**Worked example: density and mean nearest-neighbour distance of crystals that contain tin**

Here are 9 crystals that contain tin together with their density and mean nearest-neighbour distance. These values are calculated, not measured: the method is PET-OMat-S, and the program is UPET. The mean atomic mass needs no calculation of the electronic structure. The formula is enough to give it.

| crystal | structure | density (g/cm³) | mean nearest-neighbour distance (Å) | mean atomic mass (u) |
|---|---|---|---|---|
| Si4GeSn | I-4m2 | 3.63 | 2.43 | 50.61 |
| Mg6SiGeSn | Imm2 | 2.91 | 2.79 | 40.58 |
| CsRbSn2Br6 | P4/mmm | 3.80 | 3.18 | 93.52 |
| Sn3TeSe2 | I4/mmm | 6.01 | 3.02 | 106.95 |
| HfAg5Sn2 | Pmm2 | 10.00 | 2.98 | 119.41 |
| Hf3SnC2 | P-3m1 | 10.23 | 2.07 | 113.03 |
| Ba2TaSnO6 | P4/mmm | 7.42 | 2.23 | 67.03 |
| Ge2SnTe3 | Immm | 6.17 | 3.01 | 107.80 |
| SrEuHfSnO6 | F-43m | 7.50 | 2.23 | 63.28 |

As a rule, mean atomic mass and density move together in this table. A higher mean atomic mass tends to come with a higher density, though not in every case. A departure from this is found for Sn3TeSe2 and SrEuHfSnO6. Although the mean atomic mass of Sn3TeSe2 is higher (106.95 u versus 63.28 u), its density is lower (6.01 g/cm³ versus 7.50 g/cm³). With a volume per atom of 29.555 Å³ against 14.005 Å³ for SrEuHfSnO6, the roomier structure of Sn3TeSe2 makes it the less dense crystal, even though its atoms are heavier. Splitting the table helps here. The 3 crystals that contain hafnium average 9.24 g/cm³ in density, while the rest average 4.99 g/cm³.